### Minimum direct gap and effective hole mass computed for crystals that contain iodine

This entry recorded the minimum direct gap and effective hole mass of 9 crystals that contain iodine. All values were calculated at the PBEsol level with VASP.

| crystal | structure | minimum direct gap (eV) | hole mass (mₑ) |
|---|---|---|---|
| Rb2SnPbIBr5 | Pmmm | 0.60 | 0.1 |
| TlGeI2Br | Cm | 0.86 | 0.2 |
| Rb2CaSnIBr5 | Pmmm | 1.00 | 0.1 |
| BaLaBiI8 | C2 | 1.26 | 0.8 |
| SICl | R-3 | 1.49 | 0.9 |
| RbPb2I5 | I4/mcm | 1.88 | 0.9 |
| Hg2IF | I4mm | 2.60 | 0.7 |
| KIF2 | R-3m | 2.70 | 2.2 |
| RbBaI3 | Pnma | 3.55 | 0.9 |

A larger minimum direct gap mostly went together with a larger effective hole mass. Not every crystal followed this tendency. Hg2IF, with a minimum direct gap of 2.60 eV, had a larger minimum direct gap than SICl (1.49 eV), yet its effective hole mass of 0.7 mₑ was smaller than the 0.9 mₑ of SICl. For the 3 crystals that contain bromine, the mean effective hole mass came to 0.1 mₑ. The remaining crystals averaged 1.1 mₑ.